Crystals that contain oxygen: calculated band gaps

The band gaps shown here for 9 crystals that contain oxygen were obtained by calculation, with PBEsol as the method and SIESTA 5.4.2 as the program. Before these calculations, the structures had been relaxed with a different method, HSE06. The mean atomic mass in the table is taken from the formula rather than from the calculations.

| crystal | structure | band gap (eV) | mean atomic mass (u) |
|---|---|---|---|
| Ba2SO | Pnnm | 2.127 | 80.7 |
| Ba2TaBiO6 | R-3 | 2.506 | 76.1 |
| BiFeO3 | R3c | 0.971 | 62.6 |
| BaNiO2 | Cmcm | 0.318 | 57.0 |
| CuWO4 | P2/c | 0.000 | 51.9 |
| BaY2NiO5 | Immm | 0.000 | 50.4 |
| Sr2TaAlO6 | P4/mmm | 1.094 | 47.9 |
| Zr2HfTiO8 | C222 | 2.999 | 44.7 |
| KNbO3 | P4mm | 1.475 | 36.0 |

Between the mean atomic mass and the band gap there is no clear relation in this table.